This table collects calculated mean nearest-neighbour distance and lattice parameter c for 14 crystals of the WC type, obtained with revTPSS as implemented in VASP.

```
crystal,mean nearest-neighbour distance (Å),c (Å)
GaN,2.16,2.666
NbN,2.23,2.879
MoP,2.45,3.193
WP,2.45,3.209
TiS,2.47,3.222
NiPd,2.59,4.161
HfS,2.59,3.443
TaAs,2.61,3.475
LiPd,2.62,4.160
LiIr,2.64,4.367
FePd,2.64,4.293
ZrTe,2.91,3.884
MgPb,3.26,5.200
HgPb,3.29,5.274
```

Where the mean nearest-neighbour distance is larger, the lattice parameter c is in most cases larger too. For ZrTe and NiPd, the tendency is reversed. Although ZrTe has the larger mean nearest-neighbour distance (2.91 Å against 2.59 Å), its lattice parameter c of 3.884 Å is smaller than that of NiPd, 4.161 Å. For mean nearest-neighbour distance, the extremes are HgPb with 3.29 Å and GaN with 2.16 Å.